**Calculated density, maximum zone-centre phonon frequency without LO shift, elastic constant C12 and volume per atom for crystals that contain tin**

The table lists the density, maximum zone-centre phonon frequency without LO shift, elastic constant C12 and volume per atom of 10 crystals that contain tin, calculated with MACE-MPA-0 in MACE.

| crystal | density (g/cm³) | max. phonon at Γ, no LO shift (cm⁻¹) | C12 (GPa) | volume per atom (Å³) |
|---|---|---|---|---|
| AgPd2Sn (F-43m) | 10.47 | 154.2 | 122.4 | 17.42 |
| HfSnO3 (R3m) | 7.70 | 540.1 | 108.6 | 14.90 |
| Si5SnC6 (R3) | 4.01 | 801.1 | 111.2 | 11.43 |
| Sn3P4 (P-43m) | 4.42 | 303.4 | 28.6 | 25.76 |
| MgSnPb4Te6 (P-3m1) | 7.18 | 198.2 | 23.2 | 33.50 |
| GeSnPb2 (P-4m2) | 7.07 | 146.3 | 20.2 | 35.55 |
| Ge3Sn3P8 (R-3m) | 4.43 | 318.6 | 56.9 | 22.01 |
| HgSn2 (fluorite) | 8.13 | 83.1 | 38.2 | 29.82 |
| Cu3Ag3Sn2 (R-3m) | 9.14 | 153.3 | 85.6 | 17.06 |
| Ti12In2TlSn (P-6m2) | 6.45 | 190.2 | 130.6 | 18.14 |

- The elastic constant C12 ranges from 20.2 GPa for GeSnPb2 to 130.6 GPa for Ti12In2TlSn.
- As a tendency, the volume per atom decreases as the elastic constant C12 increases, so crystals with a higher elastic constant C12 mostly show a smaller volume per atom.
- Compared with HfSnO3, Ti12In2TlSn has a higher elastic constant C12 (130.6 GPa against 108.6 GPa) but a larger volume per atom (18.14 Å³ against 14.90 Å³), which runs against the trend.